Using SIESTA, PBE calculations were carried out for 19 crystals that contain titanium. The table holds their calculated volume per atom and density.

```
crystal,structure,volume per atom (Å³),density (g/cm³)
TiGe,zinc blende,25.197,3.97
ZrTi9Ge6,Amm2,16.732,5.94
Ti2InC,P6_3/mmc,15.299,6.04
Ti2CuPt,P4/mmm,15.171,9.70
Ti4Cu3Ag,Amm2,15.142,6.72
TiAl3CoW,Amm2,14.602,7.04
TiWSi4,Cmmm,13.986,6.81
TiVSi2,Pmmm,13.867,4.64
TiCuRu2,P4/mmm,13.771,9.45
TiTaSiC,R3m,13.707,8.14
TiFe,CsCl type,12.923,6.66
BaSrTi2O6,Imm2,12.847,5.39
SrCaTiNbO6,Pmmm,12.632,4.79
La2MgTiO6,R-3,12.488,5.93
KScTi2O6,P4/mmm,11.550,3.96
ScTiC2,R-3m,11.410,4.25
Hf3TiO8,P4/mmm,10.682,9.21
Ti2TaC3,P-3m1,10.596,8.17
ZrTi3N4,Imma,10.388,5.81
```

In this set, the density did not follow the volume per atom in any clear way. The density equals the mean atomic mass divided by the volume per atom. With mass in u and volume in Å³, multiplying by 1.6605 gave g/cm³. The highest density in the table belonged to Ti2CuPt (9.70 g/cm³), the lowest to KScTi2O6 (3.96 g/cm³). For TiVSi2 the volume per atom was 13.867 Å³ and the density 4.64 g/cm³. For TiCuRu2 the volume per atom was close, at 13.771 Å³, but the density was 9.45 g/cm³.